## Computed minimum direct gap, mean nearest-neighbour distance and effective electron mass for crystals that contain silicon

Using VASP at the PBE+rVV10L level, I obtained the minimum direct gap, mean nearest-neighbour distance and effective electron mass of 8 crystals that contain silicon, as listed below.

```
crystal             minimum direct gap (eV)  mean nearest-neighbour distance (Å)  electron mass (mₑ)
Si3GeO8 (C2/m)                         3.62                               1.7872                0.42
HfSi5N8 (I-4)                          3.36                               1.7643                0.48
SiGeO4 (F-43m)                         3.79                               1.6372                0.47
Si5PbN8 (F-43m)                        2.29                               1.8741                0.21
HfSiO4 (F-43m)                         4.60                               1.6822                0.64
ZrHfSiGeO8 (I-4m2)                     4.71                               1.7698                1.47
SiCO4 (F-43m)                          5.58                               1.4104                0.64
SnSiO4 (F-43m)                         2.81                               1.6692                0.47
```

The minimum direct gap ranges from 2.29 eV for Si5PbN8 up to 5.58 eV for SiCO4. In most cases, the crystal with the larger minimum direct gap also has the larger effective electron mass. I note an exception in Si3GeO8 and SnSiO4: Si3GeO8 has the larger minimum direct gap (3.62 eV, against 2.81 eV for SnSiO4), while its effective electron mass of 0.42 mₑ is smaller than the 0.47 mₑ of SnSiO4.